# Table of mean nearest-neighbour distance and formation energy for crystals that contain carbon

For 12 crystals that contain carbon, we calculated the mean nearest-neighbour distance and formation energy with PBE in VASP, and the results are collected below.

```
crystal            mean nearest-neighbour distance (Å)  formation energy (eV/atom)
Zr2TiVC4 (Pmmm)                                   2.24                      -0.661
TaNbCN (C2)                                       2.24                      -0.729
Si3Ge2PbC2 (Cmm2)                                 2.12                       0.449
Si5Ge2C3 (Cm)                                     2.00                       0.153
Si4Ge5C3 (Cm)                                     2.01                       0.319
Zr2HfCN2 (P3m1)                                   2.29                      -1.530
HfV2SiC2 (P3m1)                                   2.19                      -0.513
Zr8CN7 (Fm-3m)                                    2.30                      -1.676
Hf2SiC (Pmm2)                                     2.43                      -0.316
Al8Ge3C3 (Cm)                                     2.17                       0.107
Al4C3 (R-3m)                                      1.97                      -0.157
TiTa3C4 (Pmmm)                                    2.21                      -0.750
```

A larger mean nearest-neighbour distance tends to go with a lower formation energy, although not in every case. One exception is Hf2SiC against TiTa3C4: Hf2SiC has the larger mean nearest-neighbour distance (2.43 Å against 2.21 Å), yet its formation energy is higher, at -0.316 eV/atom compared with -0.750 eV/atom.

The same happens with Si3Ge2PbC2 and Al4C3: Si3Ge2PbC2 has the larger mean nearest-neighbour distance (2.12 Å vs 1.97 Å), while its formation energy (0.449 eV/atom) is higher than that of Al4C3 (-0.157 eV/atom). Si3Ge2PbC2 has the highest formation energy in the table, at 0.449 eV/atom, while Zr8CN7 has the lowest formation energy, at -1.676 eV/atom.